The table gives Fermi velocity and density of states near the Fermi level for 10 crystals of two elements, calculated with MS2 in VASP. Before these calculations, all structures had been relaxed with PBE.

```
crystal           mean Fermi velocity (×10⁵ m/s)  DOS within 0.2 eV of the Fermi level (states/eV per atom)
TaRu (P4/mmm)                               4.91                                                      0.993
RuW (P4/mmm)                                6.00                                                      0.976
WMo (CsCl type)                             6.32                                                      0.491
WMo (R-3m)                                  6.80                                                      0.751
WMo (Cmmm)                                  7.79                                                      0.513
PtGe (NiAs type)                            7.88                                                      0.453
NbW2 (Fmmm)                                 7.96                                                      0.449
AgPt (R-3m)                                 8.26                                                      0.410
PtGe (wurtzite)                             8.87                                                      0.353
NbN (rock salt)                             8.92                                                      0.432
```

Fermi velocity and density of states near the Fermi level tend to move in opposite directions in this table. WMo (R-3m) and WMo (CsCl type) go against this tendency. The Fermi velocity of WMo (R-3m) is 6.80 ×10⁵ m/s and that of WMo (CsCl type) is 6.32 ×10⁵ m/s, but the density of states near the Fermi level of WMo (R-3m), 0.751 states/eV per atom, is higher than that of WMo (CsCl type), 0.491 states/eV per atom. Of all entries, TaRu has the highest density of states near the Fermi level (0.993 states/eV per atom) and PtGe (wurtzite) the lowest (0.353 states/eV per atom).